Collected below are the substitution energy, change in volume per atom and distance to the site's neighbours of 10 chlorine-doped crystals, obtained from MACE-MPA-0 calculations carried out with MACE 0.3.16.

```
crystal    crystal structure                                                                 defect  substitution energy (eV)  change in volume (%)  mean distance to neighbours (Å)
Zr3O                    R-3c                                             Cl-doped, cell of 32 atoms                      4.60                  1.63                           2.4698
Mg2ZnCdO4             P4/mmm                                             Cl-doped, cell of 32 atoms                      3.60                  4.99                           2.4590
La2O3                   C2/m  Cl-doped, −2.4% biaxial strain in the (10-10) plane, cell of 40 atoms                      3.05                  3.58                           2.7913
BaTiO3                  Cmm2    Cl-doped, +2.4% biaxial strain in the (110) plane, cell of 30 atoms                      2.40                  2.28                           2.3900
BaSrRu2O6               Amm2                                             Cl-doped, cell of 30 atoms                      1.80                  3.24                           2.2544
RuO2                P4_2/mnm                                             Cl-doped, cell of 24 atoms                      1.80                  2.92                           2.2557
Zn5HgSeS5               P3m1                                             Cl-doped, cell of 48 atoms                      0.01                  0.39                           2.6136
MnSe                    Immm    Cl-doped, +2% biaxial strain in the (11-20) plane, cell of 36 atoms                     -0.01                  0.20                           2.8193
MnCd2S3                 P3m1                                             Cl-doped, cell of 24 atoms                     -0.23                  0.82                           2.7326
Pd2Te2SeS                 Pm                                             Cl-doped, cell of 24 atoms                     -0.26                  0.19                           2.6626
```

At the upper end of the substitution energy values stands Cl-doped Zr3O with 4.60 eV. The lower end is held by Cl-doped Pd2Te2SeS, with -0.26 eV. Crystals with a larger change in volume per atom tend to have a higher substitution energy as well. A comparison of Cl-doped BaSrRu2O6 with Cl-doped Zr3O runs the other way. With 3.24 % against 1.63 %, the change in volume per atom of Cl-doped BaSrRu2O6 is larger, while its substitution energy, 1.80 eV against 4.60 eV, is lower. A mean substitution energy of 2.88 eV holds for the 6 crystals that contain oxygen, and one of -0.12 eV for all other entries.

All defects considered here are neutral. Their energies are given for atoms exchanged with the pure elements.